Calculations with PET-OMAD-S in UPET 0.3.1 gave the density, volume per atom and lattice parameter c for 8 crystals of space group P4/m that contain oxygen, which are tabulated below. The mean atomic mass in the table was obtained directly from the formula and not from the calculations.

```
crystal    density (g/cm³)  mean atomic mass (u)  volume per atom (Å³)  c (Å)
Li2TaPO6              5.63                 32.18                  9.49   3.81
Li2TaSbO6             6.09                 41.26                 11.25   3.92
Li2TaAsO6             5.88                 36.57                 10.32   3.84
Li2WSnO6              6.09                 41.24                 11.25   3.89
Li2TaNbO6             5.66                 38.37                 11.27   3.91
Sr2NbWO6              7.14                 54.80                 12.75   3.99
Na8PtIrO8             4.90                 38.85                 13.18   4.69
Na2TaNbO6             5.80                 41.58                 11.90   3.96
```

Across the table, the lattice parameter c and the volume per atom mostly increased together. The tendency did not hold for Li2TaSbO6 compared with Li2TaNbO6: with a larger lattice parameter c (3.92 Å against 3.91 Å), Li2TaSbO6 had a smaller volume per atom, 11.25 Å³ against 11.27 Å³. The lattice parameter c ranged from 3.81 Å for Li2TaPO6 to 4.69 Å for Na8PtIrO8. For the 5 crystals that contain lithium, the mean lattice parameter c came to 3.87 Å. For the remaining crystals it came to 4.21 Å.